**Crystals of three elements: volume per atom and maximum zone-centre phonon frequency without LO shift**

We calculated the volume per atom and maximum zone-centre phonon frequency without LO shift of 10 crystals of three elements with r2SCAN+rVV10. The calculations used the unnamed code. The table gives the results.

| crystal | structure | volume per atom (Å³) | max. phonon at Γ, no LO shift (cm⁻¹) |
|---|---|---|---|
| AlIn2Sb3 | P3m1 | 32.7 | 315.2 |
| YGa2N3 | P-3m1 | 11.0 | 641.3 |
| CsCaCl3 | cubic perovskite | 30.9 | 283.4 |
| CaSnO2 | P4mm | 17.2 | 492.0 |
| W3Te5S | Cm | 24.8 | 362.6 |
| GeBi2Te4 | R3m | 32.6 | 177.7 |
| W3MoS8 | P-6m2 | 18.1 | 472.6 |
| GeSn2N4 | I-42d | 13.2 | 793.1 |
| Ti2CS2 | I4/mmm | 17.7 | 569.0 |
| Sc2Ge2Se5 | P-3m1 | 23.3 | 285.7 |

The volume per atom ranges from 11.0 Å³ for YGa2N3 to 32.7 Å³ for AlIn2Sb3. In most cases, a larger volume per atom goes with a lower maximum zone-centre phonon frequency without LO shift. An exception is AlIn2Sb3. Its volume per atom of 32.7 Å³ is larger than the 30.9 Å³ of CsCaCl3. Its maximum zone-centre phonon frequency without LO shift of 315.2 cm⁻¹ is higher than the 283.4 cm⁻¹ of CsCaCl3.